Maximum zone-centre phonon frequency without LO shift, mean nearest-neighbour distance and minimum optical phonon frequency for a set of crystals that contain antimony

This table gives the maximum zone-centre phonon frequency without LO shift, mean nearest-neighbour distance and minimum optical phonon frequency of 9 crystals that contain antimony, as obtained from r2SCAN calculations carried out in VASP. No calculation is needed for the mean atomic mass, which follows from the formula.

```
crystal            max. phonon at Γ, no LO shift (cm⁻¹)  mean atomic mass (u)  mean nearest-neighbour distance (Å)  min. optical phonon at Γ (cm⁻¹)
RbCdSb (P4/nmm)                                   138.3                 106.5                                 3.22                             35.5
GaSb2 (Pa-3)                                      153.7                 104.4                                 2.83                             34.8
GaIn3SbAs3 (Pmm2)                                 235.4                  95.1                                 2.62                             44.4
In4SbP3 (Amm2)                                    308.3                  84.2                                 2.59                             41.9
Ga3Sb2As (I-4m2)                                  244.2                  87.9                                 2.57                             49.2
Ga2SbAs (Pmn2_1)                                  257.9                  84.0                                 2.50                             49.9
Al4SbAs2P (R3m)                                   432.3                  51.3                                 2.45                             53.6
BiSbO4 (Cmmm)                                     715.9                  65.8                                 2.05                             72.6
Al2Ga2SbN3 (Pm)                                   836.3                  44.6                                 2.00                             78.7
```

Looking down the table, one sees that the mean atomic mass mostly follows the mean nearest-neighbour distance: crystals with a larger mean nearest-neighbour distance usually have a higher mean atomic mass. In4SbP3 is an exception to this trend: its mean nearest-neighbour distance is larger than that of Ga3Sb2As (2.59 Å against 2.57 Å), yet its mean atomic mass is lower (84.2 u against 87.9 u). Among the crystals in the table, RbCdSb has the largest mean nearest-neighbour distance (3.22 Å) and Al2Ga2SbN3 has the smallest mean nearest-neighbour distance (2.00 Å). Whether all of these crystals can be made is not something these calculations show, and some exist only on paper.